This entry recorded the maximum gap near the Fermi level, change in volume per atom and distance to the site's neighbours of 14 point defects in crystals that contain phosphorus. All values were calculated at the LDA level with GPAW.

```
crystal	crystal structure	defect	max. gap near the Fermi level (eV)	change in volume (%)	mean distance to neighbours (Å)
AlGa3As2P2	Pm	8.33% Si, +1.6% biaxial strain in the (001) plane	0.621	-0.590	2.344
Ga5BP6	P3m1	S-doped, cell of 36 atoms	0.514	0.148	2.392
Al3AsP2	I-4m2	Ti-doped, cell of 30 atoms	1.207	0.501	2.401
Al5AsP4	R3m	S-doped, cell of 40 atoms	1.317	-1.043	2.410
Al4GaP5	I-4	Ge-doped, cell of 30 atoms	1.141	1.023	2.421
Ga3As2P	Imm2	S-doped, cell of 30 atoms	0.675	1.153	2.442
GaAlP2	P3m1	Cd-doped, cell of 36 atoms	1.111	0.818	2.474
InP	zinc blende	Hg-doped, cell of 32 atoms	0.510	-0.277	2.504
Ga2AsP	P-4m2	5% Hg	0.869	0.708	2.511
AlP	wurtzite	25% Sn	0.798	7.615	2.595
Al4AsP3	Amm2	Te-doped, −1.2% biaxial strain in the (001) plane, cell of 32 atoms	0.967	0.636	2.623
Al2GaAsP2	I-4m2	25% Pb	0.448	6.263	2.686
Al2In2As3P	Pm	12.5% Pb	0.313	1.342	2.721
GaIn3P4	P-43m	6.25% Te	0.670	2.878	2.777
```

The largest distance to the site's neighbours was calculated for GaIn3P4 with 6.25% Te, at 2.777 Å, and the smallest distance to the site's neighbours for AlGa3As2P2 with 8.33% Si, at 2.344 Å. A larger change in volume per atom mostly went together with a larger distance to the site's neighbours.

An exception was S-doped Ga3As2P: its change in volume per atom of 1.153 % was larger than the 0.636 % of Te-doped Al4AsP3, yet its distance to the site's neighbours, 2.442 Å, was smaller than that of Te-doped Al4AsP3, 2.623 Å. For the 3 crystals that contain indium, the mean distance to the site's neighbours came to 2.667 Å. The remaining crystals averaged 2.482 Å.